# Maximum zone-centre phonon frequency without LO shift, phonon-limited resistivity at 300 K and minimum optical phonon frequency for crystals that contain ruthenium

Below you will find 9 crystals that contain ruthenium. Their maximum zone-centre phonon frequency without LO shift, phonon-limited resistivity at 300 K and minimum optical phonon frequency were computed with r2SCAN in the unnamed code.

<table>
<tr><th>crystal</th><th>structure</th><th>max. phonon at Γ, no LO shift (cm⁻¹)</th><th>resistivity from phonons at 300 K (μΩ cm)</th><th>min. optical phonon at Γ (cm⁻¹)</th></tr>
<tr><td>Al2NiRu</td><td>P4/mmm</td><td>392</td><td>9</td><td>169.53</td></tr>
<tr><td>AlRu</td><td>WC type</td><td>391</td><td>4</td><td>235.40</td></tr>
<tr><td>Al2CoRu</td><td>Heusler</td><td>361</td><td>3</td><td>236.23</td></tr>
<tr><td>Ti2RuMo</td><td>P4/mmm</td><td>331</td><td>12</td><td>147.87</td></tr>
<tr><td>TaRuGe</td><td>P-6m2</td><td>274</td><td>29</td><td>115.39</td></tr>
<tr><td>Cu2Ru</td><td>CdI2 type</td><td>241</td><td>14</td><td>105.26</td></tr>
<tr><td>GaAgPtRu</td><td>F-43m</td><td>210</td><td>20</td><td>128.60</td></tr>
<tr><td>PtRu2</td><td>Immm</td><td>208</td><td>10</td><td>125.19</td></tr>
<tr><td>Ta2Ru</td><td>I4/mmm</td><td>204</td><td>45</td><td>147.19</td></tr>
</table>

On the whole, a higher phonon-limited resistivity at 300 K goes with a lower maximum zone-centre phonon frequency without LO shift in this table. Expect some exceptions. Not every pair follows this. For TaRuGe the phonon-limited resistivity at 300 K is 29 μΩ cm and the maximum zone-centre phonon frequency without LO shift is 274 cm⁻¹. For PtRu2 they are 10 μΩ cm and 208 cm⁻¹. So the higher phonon-limited resistivity at 300 K here comes with the higher maximum zone-centre phonon frequency without LO shift.

The mean phonon-limited resistivity at 300 K is 5 μΩ cm for the 3 crystals that contain aluminium and 22 μΩ cm for all others. Ta2Ru comes out on top in phonon-limited resistivity at 300 K, at 45 μΩ cm, while Al2CoRu sits at the bottom with 3 μΩ cm.